The table below lists the density and lattice parameter a of 6 crystals of the CsCl type. All values were calculated with r2SCAN+D3(BJ) in VASP 6.6.1.

```
crystal	density (g/cm³)	a (Å)
MnAs	6.61	3.19
BaNa	2.52	4.72
PdGe	9.73	3.13
ZnAu	14.25	3.13
GdCd	8.64	3.73
TiAl	3.96	3.16
```

Across most of the table, the crystals with a higher density are the ones with a smaller lattice parameter a. One exception is GdCd compared with TiAl: its density is higher, 8.64 g/cm³ against 3.96 g/cm³, but its lattice parameter a of 3.73 Å is larger than the 3.16 Å of TiAl.